Below are 6 crystals of space group R-3 with their net spin moment per atom outside the frozen 4f shells, formation energy and volume per atom. The values come from calculations with PBE, run in VASP. Unlike the other values, the mean atomic mass follows directly from the formula.

| crystal | mean atomic mass (u) | net moment per atom, without frozen 4f (μB) | formation energy (eV/atom) | volume per atom (Å³) |
|---|---|---|---|---|
| SmFe6S8 | 49 | 0.73 | -0.896 | 15.69 |
| Nd3MnPt5 | 163 | 0.00 | -0.891 | 21.06 |
| SmFe6Se8 | 74 | 0.74 | -0.697 | 18.25 |
| Sm3MnAu5 | 166 | 0.47 | -0.680 | 22.36 |
| Nd3NiAu5 | 164 | 0.00 | -0.643 | 22.40 |
| NdFe6Te8 | 100 | 0.87 | -0.422 | 22.63 |

Most pairs of crystals follow one pattern. The one with the larger volume per atom also has the higher formation energy. One exception is Nd3MnPt5 against SmFe6Se8. Nd3MnPt5 has the larger volume per atom (21.06 Å³ against 18.25 Å³), but its formation energy is lower: -0.891 eV/atom against -0.697 eV/atom.